For 11 crystals that contain gallium, the mean nearest-neighbour distance and formation energy were calculated with PBE, using VASP 6.6.1. The values are given in the table below.

\begin{tabular}{lrrr}
\hline
crystal & structure & mean nearest-neighbour distance (Å) & formation energy (eV/atom) \\
\hline
Ga3In3Sb5P & Cm & 2.6420 & -0.15 \\
GaAl3As4 & Pm-3m & 2.6645 & -0.16 \\
Ga8Sb3As3P2 & P3m1 & 2.5020 & -0.23 \\
VGaCu4Se8 & C2 & 2.3535 & -0.24 \\
Zn3GaPt3Sn & Amm2 & 2.6471 & -0.33 \\
Al2GaInAsP3 & Cm & 2.4126 & -0.43 \\
AlGa2InSe6 & R3 & 2.5717 & -0.50 \\
ScGaPN & I-4m2 & 2.1778 & -0.57 \\
LuGa2Pd & Cmmm & 2.6409 & -0.67 \\
Al2GaInN4 & P-42m & 1.9598 & -0.73 \\
Li2AlGaO4 & C2/m & 1.9928 & -2.34 \\
\hline
\end{tabular}

Ga3In3Sb5P is found to have the highest formation energy in the table (−0.15 eV/atom), while Li2AlGaO4 has the lowest (−2.34 eV/atom). A higher formation energy tends to go with a larger mean nearest-neighbour distance in this table. VGaCu4Se8 and LuGa2Pd run against this tendency. Although VGaCu4Se8 has the higher formation energy (−0.24 eV/atom, compared with −0.67 eV/atom for LuGa2Pd), its mean nearest-neighbour distance of 2.3535 Å is smaller than the 2.6409 Å of LuGa2Pd. The calculations do not establish that every crystal listed can be made. Some are hypothetical and exist only on paper.